Crystals of space group I4/mmm: formation energy and maximum zone-centre phonon frequency without LO shift

Here are formation energy and maximum zone-centre phonon frequency without LO shift for 18 crystals of space group I4/mmm. Every value was calculated with PET-MAD-S 1.6, using UPET 0.3.1.

| crystal | formation energy (eV/atom) | max. phonon at Γ, no LO shift (cm⁻¹) |
|---|---|---|
| Cd2PbF6 | -2.520 | 382.06 |
| Al3Mo | -0.321 | 395.72 |
| TaV6 | 0.005 | 243.13 |
| Al4CuMo | -0.142 | 379.59 |
| In3AsP2 | -0.106 | 246.47 |
| TaW6 | -0.037 | 198.20 |
| CuAu2Sb2 | 0.363 | 182.57 |
| Ga2TeS2 | -0.075 | 248.38 |
| Zr3Ta2CN4 | -1.414 | 572.51 |
| ZrNb3N4 | -1.321 | 513.18 |
| K2CdCl2F2 | -2.235 | 427.88 |
| Li4AgCl5 | -1.781 | 354.33 |
| BaGe2P2 | -0.318 | 185.47 |
| Hf2TaC3 | -1.009 | 619.74 |
| YSc2N3 | -2.084 | 584.69 |
| Hf2Cu | -0.148 | 159.52 |
| Zn2SnTe3 | -0.224 | 133.64 |
| MoSi2 | -0.467 | 421.99 |

For Cd2PbF6 the formation energy is -2.520 eV/atom, the lowest in the set, whereas CuAu2Sb2 reaches 0.363 eV/atom, the highest. There is a tendency for maximum zone-centre phonon frequency without LO shift and formation energy to move in opposite directions: where the maximum zone-centre phonon frequency without LO shift is higher, the formation energy is usually lower. Hf2TaC3 goes against this: its maximum zone-centre phonon frequency without LO shift is higher than that of Cd2PbF6 (619.74 cm⁻¹ against 382.06 cm⁻¹), yet its formation energy is higher, -1.009 eV/atom against -2.520 eV/atom. One more exception concerns TaV6 and Zn2SnTe3. The maximum zone-centre phonon frequency without LO shift is 243.13 cm⁻¹ for TaV6 and 133.64 cm⁻¹ for Zn2SnTe3, so the maximum zone-centre phonon frequency without LO shift of TaV6 is higher. Even so, TaV6 ends up with a formation energy of 0.005 eV/atom, which is higher than the -0.224 eV/atom of Zn2SnTe3. With maximum zone-centre phonon frequency without LO shift values of 382.06 cm⁻¹ and 379.59 cm⁻¹, Cd2PbF6 and Al4CuMo are nearly matched, whereas their formation energy comes out at -2.520 eV/atom and -0.142 eV/atom.